**Crystals of two elements and their calculated Drude plasma energy, product of resistivity and mean free path, formation energy and maximum zone-centre phonon frequency without LO shift**

For 6 crystals of two elements, the Drude plasma energy, product of resistivity and mean free path, formation energy and maximum zone-centre phonon frequency without LO shift were computed at the PBEsol level with Quantum ESPRESSO 7.5. The results are collected in the table.

```
crystal             Drude plasma energy (eV)  resistivity × mean free path (×10⁻¹⁶ Ω m²)  formation energy (eV/atom)  max. phonon at Γ, no LO shift (cm⁻¹)
CoCu2 (I4/mmm)                         6.602                                       7.160                      0.1331                                 257.8
TaC (WC type)                          5.592                                       6.822                     -0.2536                                 526.3
LaAl4 (I4/mmm)                         5.179                                      12.646                     -0.3489                                 380.0
TiAl (P4/mmm)                          4.939                                       8.641                     -0.4187                                 312.2
AlNi3 (Cu3Au type)                     4.354                                       9.661                     -0.4304                                 344.7
TaN (zinc blende)                      5.063                                       8.765                     -0.8194                                 428.8
```

Crystals with a higher formation energy tend to have a higher Drude plasma energy as well. This tendency is not followed by TiAl and TaN. Although TiAl has the higher formation energy (-0.4187 eV/atom against -0.8194 eV/atom), its Drude plasma energy is lower (4.939 eV against 5.063 eV). Among the crystals listed, CoCu2 has the highest formation energy, at 0.1331 eV/atom, and TaN the lowest, at -0.8194 eV/atom.